Given below are effective hole masses of 6 crystals that contain strontium, as calculated with PBE+U using SIESTA. Relaxation of the structures was done earlier, with PBEsol, a different method. The mean atomic mass is not a calculated result. It follows from the formula.

```
crystal     structure  mean atomic mass (u)  hole mass (mₑ)
SrMgHfTiO6       Pmm2                  43.4           1.711
SrTi2PbO6        P4mm                  48.7           1.496
Sr2HfTiO6        P4/m                  49.8           1.221
Sr2HfSnO6        P4/m                  56.8           1.134
Sr2ZrHfO6        P4/m                  54.1           1.242
SrHfTiPbO6       Pmmm                  61.7           0.505
```

Where the mean atomic mass is higher, the effective hole mass is usually smaller. Compare Sr2ZrHfO6 (mean atomic mass 54.1 u, effective hole mass 1.242 mₑ) with Sr2HfTiO6 (mean atomic mass 49.8 u, effective hole mass 1.221 mₑ). Sr2ZrHfO6 has the higher mean atomic mass, yet the larger effective hole mass. Of all entries, SrMgHfTiO6 has the largest effective hole mass (1.711 mₑ) and SrHfTiPbO6 the smallest (0.505 mₑ).

It is not shown by calculations of this kind that all these crystals can be made. Some have only been described on paper.